## Computed work function and density of states near the Fermi level across films that contain tin

Table of work function and density of states near the Fermi level, calculated with PBEsol in the unnamed plane-wave code, covering 10 films that contain tin.

```
crystal          crystal structure                     film  work function (eV)  DOS within 0.2 eV of the Fermi level (states/eV per atom)
Ti2ZnSn(110)                  Pmmm                   11.8 Å                 4.3                                                      1.057
Fe3Sn(0001)                      –   8 Å, Sn at the surface                 4.6                                                      0.747
CoAgSn2(100)                Pmn2_1                    7.8 Å                 4.1                                                      0.738
Hf5Sn6Pb4(0001)                  –  13 Å, Pb at the surface                 4.0                                                      0.676
InAuSn(0001)                  R-3m                    7.6 Å                 4.3                                                      0.553
Y2Al3SiSn(010)                  Cm                    8.2 Å                 4.0                                                      0.534
IrSn2(111)                fluorite                    7.3 Å                 4.4                                                      0.529
SnSb(100)                    I-4m2                   14.9 Å                 4.2                                                      0.500
Pt2Sn3(0001)              P6_3/mmc                   19.5 Å                 4.0                                                      0.400
Cu2AgSn(100)                Pmn2_1                    8.9 Å                 4.6                                                      0.299
```

Between the density of states near the Fermi level and the work function there is no clear connection in this set.